The table below lists 13 crystals of space group R3m with their elastic constant C33 and transverse speed of sound, all calculated with PET-MAD-S 1.6 in UPET 0.3.1.

| crystal | C33 (GPa) | transverse speed of sound (km/s) |
|---|---|---|
| WSiC2 | 497 | 3.62 |
| In3Au2Pd | 96 | 0.70 |
| Zn5Te4Se | 94 | 2.11 |
| ZnHg3Te3Se | 78 | 1.23 |
| HfZnP2 | 104 | 1.78 |
| Al2Ga2InAs5 | 132 | 2.78 |
| Zn5TeS4 | 128 | 2.65 |
| AlGa3TlP5 | 155 | 3.03 |
| Ga4CdSb4Se | 95 | 2.16 |
| Zn4CdSeS4 | 127 | 2.47 |
| Al3In2AsP4 | 141 | 3.19 |
| Cd5Te2Se2S | 74 | 1.67 |
| K4BeAsP | 47 | 2.03 |

The extremes of the elastic constant C33 are WSiC2 at 497 GPa and K4BeAsP at 47 GPa. There is a tendency for the transverse speed of sound to be higher where the elastic constant C33 is higher. The trend breaks for In3Au2Pd and K4BeAsP. Although In3Au2Pd has the higher elastic constant C33 of the two (96 GPa and 47 GPa), its transverse speed of sound is lower, at 0.70 km/s against 2.03 km/s. The trend also fails for HfZnP2 and Zn5Te4Se. For HfZnP2 the elastic constant C33 is 104 GPa, against 94 GPa for Zn5Te4Se, so its elastic constant C33 is higher. Its transverse speed of sound, however, is lower: 1.78 km/s compared with 2.11 km/s. In3Au2Pd and Ga4CdSb4Se have nearly the same elastic constant C33 (96 GPa and 95 GPa), but clearly different transverse speeds of sound: 0.70 km/s and 2.16 km/s.